So far, 16 crystals of four elements have been calculated with r2SCAN in VASP, and their mean nearest-neighbour distance and formation energy are listed in the table. The mean atomic mass is not a calculated result but follows from the formula.

| crystal | mean nearest-neighbour distance (Å) | formation energy (eV/atom) | mean atomic mass (u) |
|---|---|---|---|
| NaFeBi2O6 (R3) | 2.0934 | -1.381 | 59 |
| TiNbAl5Cu (P4/mmm) | 2.6853 | -0.299 | 42 |
| Zr8Al4CN3 (P-3m1) | 2.4523 | -1.117 | 56 |
| PtWMoSi3 (Amm2) | 2.5614 | -0.045 | 93 |
| Sn7Te3Se3S (Cm) | 2.8497 | -0.325 | 106 |
| TaNbAl10Pt4 (Cmmm) | 2.6056 | -0.666 | 83 |
| ZrNb5CN5 (P3m1) | 2.2039 | -1.293 | 53 |
| Hf2Ta3NbC6 (Pm) | 2.2456 | -0.906 | 89 |
| HfNbRu4Si4 (P4/mmm) | 2.4715 | -0.602 | 79 |
| Ti3MoSi3Ge (Pmm2) | 2.5618 | -0.393 | 50 |
| ScInCd2O5 (P6_3/mmc) | 2.1537 | -2.025 | 52 |
| Hg6Te3Se2S (P3m1) | 2.7081 | -0.185 | 148 |
| Al2Ga2PN3 (Cm) | 1.9795 | -0.792 | 33 |
| Cd8TeSe3S4 (P3m1) | 2.5958 | -0.729 | 87 |
| AlIn5SbAs5 (Pm) | 2.5969 | -0.384 | 91 |
| Ni6Sn2BiSb (Pmm2) | 2.4932 | -0.042 | 92 |

The largest mean nearest-neighbour distance in the table belongs to Sn7Te3Se3S, at 2.8497 Å, and the smallest to Al2Ga2PN3, at 1.9795 Å. In general, the mean nearest-neighbour distance is larger where the formation energy is higher, with some exceptions. For Ni6Sn2BiSb and TaNbAl10Pt4, things go the other way: Ni6Sn2BiSb leads in formation energy with -0.042 eV/atom against -0.666 eV/atom, but its mean nearest-neighbour distance is smaller, at 2.4932 Å compared with 2.6056 Å. Another exception concerns PtWMoSi3 and Sn7Te3Se3S. With -0.045 eV/atom against -0.325 eV/atom, PtWMoSi3 has the higher formation energy of the two, but its mean nearest-neighbour distance (2.5614 Å) is smaller than that of Sn7Te3Se3S (2.8497 Å). Some of these crystals exist only on paper, and calculations like these do not tell whether all of them can be made.